# Calculated electron affinity and ionisation energy for films that contain nitrogen

Each of the 19 films that contain nitrogen in this table has its electron affinity and ionisation energy given, calculated with LDA in VASP 6.6.1. Before these calculations, the structures had been relaxed with PBEsol.

| crystal | crystal structure | film | electron affinity (eV) | ionisation energy (eV) |
|---|---|---|---|---|
| AlNO4(100) | P2_1 | 3.9 Å | 3.187 | 8.226 |
| Si3N4(0001) | P6_3/m | 5.8 Å | 4.175 | 6.472 |
| CdCN2(110) | I-42d | 10.3 Å | 4.140 | 6.284 |
| GaN(10-10) | wurtzite | 13.8 Å | 4.406 | 6.056 |
| AlN(10-10) | wurtzite | 13.5 Å | 3.213 | 5.950 |
| GaAlN2(11-20) | P3m1 | 4.7 Å | 4.203 | 5.764 |
| NaPN2(110) | I-42d | 7.0 Å | 2.642 | 5.490 |
| YAl4N5(100) | C2/m | 17.4 Å | 5.295 | 5.346 |
| B2PN(11-20) | R3m | 8.7 Å | 4.904 | 5.014 |
| ScGaInN3(11-20) | P3m1 | 9.5 Å | 4.677 | 4.814 |
| ScGaN2(11-20) | P3m1 | 5.0 Å | 3.242 | 4.755 |
| Al5InN6(010) | C2/m | 13.3 Å | 4.239 | 4.652 |
| ScAlN2(11-20) | P3m1 | 8.3 Å | 2.464 | 4.603 |
| Sc2InN3(110) | I4/mmm | 6.8 Å | 3.126 | 4.396 |
| Ta2VN3(10-11) | P-62m | 4.8 Å | 4.282 | 4.335 |
| ScInN2(110) | P4/mmm | 9.1 Å | 4.040 | 4.160 |
| Y2Sc2InN5(010) | Immm | 9.3 Å | 3.351 | 3.998 |
| Sc3AlN4(11-20) | R-3m | 7.8 Å | 3.559 | 3.647 |
| YSc3InN5(110) | I4mm | 4.6 Å | 2.789 | 3.575 |

The electron affinity and the ionisation energy vary here without any clear connection. AlNO4(100) (electron affinity 3.187 eV) and ScGaN2(11-20) (electron affinity 3.242 eV) are nearly level in electron affinity. In ionisation energy they differ clearly, 8.226 eV against 4.755 eV.